# Calculated mean nearest-neighbour distance and band gap for crystals that contain oxygen

The table lists mean nearest-neighbour distance and band gap for 11 crystals that contain oxygen, calculated with PBE+D3(BJ) in the unnamed code.

| crystal | structure | mean nearest-neighbour distance (Å) | band gap (eV) |
|---|---|---|---|
| W2S3O3 | Cmm2 | 1.99 | 0.000 |
| ZnCu3O4 | I4mm | 1.94 | 0.000 |
| Co5BiO12 | C2/m | 1.91 | 0.000 |
| Mg2HgSnO4 | R3m | 2.17 | 0.000 |
| W3MoO8 | Imm2 | 2.04 | 0.735 |
| NiO2 | R-3m | 1.88 | 0.960 |
| CdH2O2 | P-3m1 | 1.24 | 1.695 |
| Hf3GeO8 | C2/m | 1.99 | 2.384 |
| Ba2ScNbO6 | Fm-3m | 2.20 | 2.777 |
| La3YI4O4 | I4mm | 2.68 | 3.245 |
| CO2 | I-42d | 1.40 | 7.736 |

Knowing the mean nearest-neighbour distance of a crystal in this set says little about its band gap.

These results do not tell us whether all of the crystals can be made. Some of them exist only on paper.